Calculated formation energy and density of states near the Fermi level of crystals that contain ruthenium

Using SCAN in VASP, we calculated the formation energy and density of states near the Fermi level of 14 crystals that contain ruthenium, and the results are collected in the table below. Mean atomic masses come straight from the formulae rather than from the calculations.

| crystal | formation energy (eV/atom) | DOS within 0.2 eV of the Fermi level (states/eV per atom) | mean atomic mass (u) |
|---|---|---|---|
| BaRuO3 (cubic perovskite) | −2.102 | 0.3 | 57 |
| Hf2TiRuN4 (Pmmm) | −1.377 | 0.5 | 70 |
| RuO2 (rutile) | −1.236 | 0.5 | 44 |
| Al3NiIrRu (P3m1) | −0.993 | 0.4 | 72 |
| ZrHfRu4Si4 (P4/mmm) | −0.818 | 0.3 | 79 |
| Al3CoNiRu (P3m1) | −0.794 | 0.4 | 50 |
| RuSi (NiAs type) | −0.408 | 0.5 | 65 |
| RuSi2 (fluorite) | −0.263 | 0.7 | 52 |
| CoRuB2 (P2_1/m) | −0.227 | 0.5 | 45 |
| TaRuN2 (P-6m2) | −0.122 | 0.9 | 78 |
| Ru6SiGe2 (P-6) | −0.089 | 0.7 | 87 |
| Ru3W (Pmmm) | 0.077 | 0.9 | 122 |
| Ni2RuGe (Heusler) | 0.101 | 1.0 | 73 |
| Ni2RuSn (Heusler) | 0.145 | 1.0 | 84 |

The formation energy spans the range from −2.102 eV/atom for BaRuO3 to 0.145 eV/atom for Ni2RuSn. The formation energy and the density of states near the Fermi level move together for most of these crystals, a higher formation energy generally coming with a higher density of states near the Fermi level. One pair that breaks the pattern is ZrHfRu4Si4 and Hf2TiRuN4. Although ZrHfRu4Si4 has a higher formation energy (−0.818 eV/atom, compared with −1.377 eV/atom for Hf2TiRuN4), its density of states near the Fermi level is lower (0.3 states/eV per atom, compared with 0.5 states/eV per atom). Al3CoNiRu and RuO2 break the pattern too: Al3CoNiRu has the higher formation energy (−0.794 eV/atom against −1.236 eV/atom), yet its density of states near the Fermi level, at 0.4 states/eV per atom, is lower than that of RuO2 (0.5 states/eV per atom).